**Density, mean nearest-neighbour distance and lattice parameter c of crystals with the hcp structure**

Here 19 crystals with the hcp structure appear with their density, mean nearest-neighbour distance and lattice parameter c, each computed with SevenNet-l3i5 using SevenNet.

| crystal | density (g/cm³) | mean nearest-neighbour distance (Å) | c (Å) |
|---|---|---|---|
| Mn | 8.48 | 2.46 | 3.9874 |
| Ni | 9.01 | 2.48 | 4.0527 |
| Cu | 8.95 | 2.55 | 4.1763 |
| V | 6.09 | 2.61 | 4.7226 |
| Ru | 12.04 | 2.67 | 4.3070 |
| Os | 22.01 | 2.69 | 4.3422 |
| Ir | 21.94 | 2.72 | 4.4200 |
| Re | 20.49 | 2.76 | 4.4959 |
| Pt | 20.51 | 2.79 | 4.6863 |
| Pd | 11.40 | 2.79 | 4.5917 |
| Au | 17.99 | 2.91 | 4.9567 |
| Ag | 9.92 | 2.94 | 4.8131 |
| Hf | 13.19 | 3.14 | 5.0674 |
| Mg | 1.76 | 3.18 | 5.1707 |
| Lu | 9.84 | 3.42 | 5.5028 |
| Dy | 8.43 | 3.52 | 5.6627 |
| Pb | 10.75 | 3.55 | 5.8800 |
| K | 0.87 | 4.73 | 7.7301 |
| Rb | 1.55 | 5.05 | 8.2272 |

Crystals with a larger mean nearest-neighbour distance mostly have a larger lattice parameter c as well. Ir and V go against this tendency: Ir has the larger mean nearest-neighbour distance (2.72 Å against 2.61 Å), yet its lattice parameter c is smaller (4.4200 Å against 4.7226 Å). Of all entries, Rb reaches the largest lattice parameter c (8.2272 Å), while Mn stays at the smallest (3.9874 Å).